### Crystals that contain gallium: minimum optical phonon frequency and band gap

For 8 crystals that contain gallium, we calculated the minimum optical phonon frequency and band gap with r2SCAN in the unnamed code, and the results are gathered in the table below.

| crystal | structure | min. optical phonon at Γ (cm⁻¹) | band gap (eV) |
|---|---|---|---|
| Ga3BiAs2 | I-4m2 | 45.91 | 0.00 |
| Ga2In3As5 | Imm2 | 49.85 | 0.25 |
| Mn2GaAgTe4 | I-42m | 37.52 | 0.35 |
| Sc3GaN4 | P4/mmm | -75.63 | 0.63 |
| AlGaSbP | P3m1 | 71.69 | 0.69 |
| YSc3GaN5 | R3m | 84.63 | 0.70 |
| Sc2GaN3 | C2/c | 59.67 | 1.35 |
| YAlGa4N6 | Cm | 142.86 | 2.60 |

The highest minimum optical phonon frequency in the table belongs to YAlGa4N6 (142.86 cm⁻¹). The lowest minimum optical phonon frequency belongs to Sc3GaN4 (-75.63 cm⁻¹). Crystals with a larger band gap mostly have a higher minimum optical phonon frequency as well, although this is a tendency rather than a strict rule. Compare Sc3GaN4 with Ga3BiAs2. Although the band gap of Sc3GaN4 (0.63 eV) is larger than that of Ga3BiAs2 (0.00 eV), the minimum optical phonon frequency of Sc3GaN4 (-75.63 cm⁻¹) is lower than that of Ga3BiAs2 (45.91 cm⁻¹). Some of the phonon frequencies in the table are listed as negative numbers. By convention, these are imaginary frequencies, and their presence means the structure is not stable as it stands.